### Calculated maximum zone-centre phonon frequency without LO shift, formation energy, band gap and volume per atom for crystals that contain oxygen

For 8 crystals that contain oxygen, the maximum zone-centre phonon frequency without LO shift, formation energy, band gap and volume per atom given below were calculated with PBE using the unnamed plane-wave code.

```
crystal     structure  max. phonon at Γ, no LO shift (cm⁻¹)  formation energy (eV/atom)  band gap (eV)  volume per atom (Å³)
Ca2ScTaO6      P4/mmm                                   799                     −3.0443           2.08                  13.1
BaSrHfPbO6      F-43m                                   745                     −2.4637           2.17                  15.2
Li2Nb2PbO7     I4/mmm                                   763                     −2.3189           1.58                  12.2
TiZnO3         Pna2_1                                   750                     −2.3075           2.84                  10.4
TaWO4            Cmmm                                   684                     −2.1710           0.00                  11.6
BaCaMn2O6      P4/mmm                                   638                     −2.1683           0.00                  11.4
CdSi2SnO7          C2                                  1022                     −2.1439           2.64                  12.3
SrGe2PbO6      P4/mmm                                   635                     −1.7169           0.00                  11.6
```

Crystals with a larger band gap mostly have a higher maximum zone-centre phonon frequency without LO shift as well. BaSrHfPbO6 and Li2Nb2PbO7 go against this tendency: BaSrHfPbO6 has the larger band gap (2.17 eV against 1.58 eV), yet its maximum zone-centre phonon frequency without LO shift, 745 cm⁻¹, is lower than that of Li2Nb2PbO7, 763 cm⁻¹.